This screening covered 13 crystals that contain boron. Their density and mean nearest-neighbour distance were computed with LDA in SIESTA 5.4.2 and are collected in the table. The mean atomic mass column needs no calculation, since it is fixed by the formula of each crystal. It is worth remembering that LDA usually gives slightly smaller volumes than measured, and therefore slightly high densities.

```
crystal	structure	mean atomic mass (u)	density (g/cm³)	mean nearest-neighbour distance (Å)
AlBN2	P-4m2	16	3.465	1.6809
AlBC	P-6m2	17	2.955	1.9443
BS	R-3m	21	2.724	1.8204
AlBP2	C2/m	25	2.899	1.9952
AlBP2	P-3m1	25	2.880	2.1121
InB3N4	C2/m	25	4.089	1.5255
InB2P3	Fmm2	38	3.582	1.9547
B2SbN	R3m	39	5.584	1.7709
InBPN	P3m1	43	5.220	1.8129
AlB2As3	P-3m1	46	4.641	2.0855
In4B3P7	Cm	51	4.605	2.1587
WB2	P6_3/mmc	68	12.766	1.9242
AlB2Sb3	P-3m1	69	5.590	2.1850
```

On the whole, the higher the mean atomic mass, the higher the density. The trend has exceptions. AlBP2 (P-3m1) has a higher mean atomic mass than AlBN2 (25 u against 16 u), yet its density, 2.880 g/cm³, is lower than that of AlBN2, 3.465 g/cm³.

AlBP2 (P-3m1) is less dense than AlBN2 even though its atoms are heavier. The reason is the volume per atom: 14.38 Å³ for AlBP2 (P-3m1) against 7.88 Å³ for AlBN2. WB2 has the highest density in the set, at 12.766 g/cm³, while the lowest density belongs to BS, at 2.724 g/cm³.